**Calculated mean nearest-neighbour distance and formation energy for crystals of space group P4/mbm**

Below are 14 crystals of space group P4/mbm. For each one, the table shows the mean nearest-neighbour distance and formation energy that come out of our PBEsol calculations in GPAW.

| crystal | mean nearest-neighbour distance (Å) | formation energy (eV/atom) |
|---|---|---|
| Li2Sn5 | 2.99 | −0.2425 |
| Y2Pd2Pb | 2.84 | −0.8701 |
| Li2Ge5 | 2.72 | −0.1098 |
| Lu2AgGe2 | 2.68 | −0.7019 |
| Hf3Si2 | 2.61 | −0.8655 |
| Hf3C2 | 2.37 | −0.3667 |
| Hf3B2 | 2.27 | −0.4863 |
| SrNbO3 | 2.14 | −2.9491 |
| Sr2HfTiO6 | 2.11 | −3.3134 |
| SrRuO3 | 2.09 | −1.8665 |
| AgSbO3 | 2.08 | −0.9195 |
| Sr2MgWO6 | 2.05 | −2.6481 |
| RbAlF4 | 1.99 | −3.3390 |
| KAlF4 | 1.98 | −3.3339 |

If we scan the mean nearest-neighbour distance column, Li2Sn5 comes out on top and KAlF4 ends up at the bottom. The table shows a clear tendency. Crystals whose formation energy is higher mostly have a mean nearest-neighbour distance that is larger too. Compare Hf3C2 with Y2Pd2Pb. With −0.3667 eV/atom against −0.8701 eV/atom, Hf3C2 has the higher formation energy, yet its mean nearest-neighbour distance of 2.37 Å comes out smaller than the 2.84 Å we find for Y2Pd2Pb. AgSbO3 and SrNbO3 break the pattern too: AgSbO3 has the higher formation energy (−0.9195 eV/atom against −2.9491 eV/atom), yet its mean nearest-neighbour distance is smaller, 2.08 Å against 2.14 Å.